# Density and mean nearest-neighbour distance of crystals of space group Cmmm

For 8 crystals of space group Cmmm, the density and mean nearest-neighbour distance were calculated with PBE using VASP, and the results are collected in the table. Unlike the other columns, the mean atomic mass did not come from the calculations. It followed directly from the formula.

| crystal | mean atomic mass (u) | density (g/cm³) | mean nearest-neighbour distance (Å) |
|---|---|---|---|
| MnW | 119.39 | 14.239 | 2.58 |
| HfTiGe2 | 92.90 | 8.753 | 2.66 |
| Fe7Co | 56.23 | 8.176 | 2.45 |
| MgAg3 | 86.98 | 7.964 | 2.90 |
| TaAsO4 | 53.31 | 7.121 | 2.02 |
| BaZr2PbO6 | 62.30 | 6.955 | 2.25 |
| PbC3O8 | 30.94 | 4.980 | 1.57 |
| NbInS4 | 55.99 | 4.033 | 2.47 |

MgAg3 gave the largest mean nearest-neighbour distance of all the crystals listed (2.90 Å), and PbC3O8 gave the smallest mean nearest-neighbour distance (1.57 Å). A higher mean atomic mass tended to go with a larger mean nearest-neighbour distance in this set. Against this tendency, MnW had a higher mean atomic mass than MgAg3 (119.39 u against 86.98 u) but a mean nearest-neighbour distance that was smaller (2.58 Å against 2.90 Å).